# Notes on minimum direct gap, electron affinity and ionisation energy in films with (11-20) faces that contain nitrogen

Table of minimum direct gap, electron affinity and ionisation energy, calculated with rSCAN in VASP 6.6.1, covering 6 films with (11-20) faces that contain nitrogen. The crystal structures used here come from relaxations done with r2SCAN.

```
crystal         crystal structure   film  minimum direct gap (eV)  electron affinity (eV)  ionisation energy (eV)
AlBN2(11-20)                  R3m  5.7 Å                     3.28                   2.450                    5.57
GaAlN2(11-20)                P3m1  6.3 Å                     2.63                   3.470                    6.10
ScAlN2(11-20)                 R3m  8.2 Å                     2.20                   2.174                    4.36
Al3AsPN(11-20)               P3m1  7.3 Å                     1.68                   3.888                    5.56
Ca2BrN(11-20)                R-3m  7.3 Å                     1.51                   1.706                    3.19
B2PN(11-20)                   R3m  8.6 Å                     1.35                   4.488                    5.07
```

Most crystals with a larger minimum direct gap have a higher ionisation energy too, but the trend is not strict. Compare AlBN2(11-20) with GaAlN2(11-20): AlBN2(11-20) has the larger minimum direct gap (3.28 eV against 2.63 eV) but the lower ionisation energy (5.57 eV against 6.10 eV). The largest minimum direct gap in the table is that of AlBN2(11-20) (3.28 eV), the smallest that of B2PN(11-20) (1.35 eV).